For 6 films with (110) faces that contain tin, we calculated the surface energy and mean nearest-neighbour distance with MACE-MPA-0, using MACE. The results are collected in the table below.

```
crystal       crystal structure    film  surface energy (J/m²)  mean nearest-neighbour distance (Å)
IrSnO4(110)              I4_1md   9.3 Å                  1.238                                 1.99
SnO2(110)                  Pbcn  11.0 Å                  1.268                                 2.04
ZnSnAs2(110)              I-42d   6.2 Å                  0.513                                 2.52
MnNi2Sn(110)            Heusler   6.4 Å                  1.263                                 2.55
LiInSn(110)        half-Heusler   9.4 Å                  0.422                                 2.92
SnTe(110)             rock salt   4.5 Å                  0.133                                 2.98
```

As a rule, though not without exceptions, the crystals with the larger mean nearest-neighbour distances show the lower surface energies. SnO2(110) runs against this trend. Its mean nearest-neighbour distance is larger than that of IrSnO4(110) (2.04 Å against 1.99 Å), yet its surface energy is higher (1.268 J/m² against 1.238 J/m²). The highest surface energy in the table belongs to SnO2(110) (1.268 J/m²), and the lowest to SnTe(110) (0.133 J/m²). Although the mean nearest-neighbour distance of ZnSnAs2(110) (2.52 Å) is close to that of MnNi2Sn(110) (2.55 Å), their surface energies differ clearly, at 0.513 J/m² and 1.263 J/m².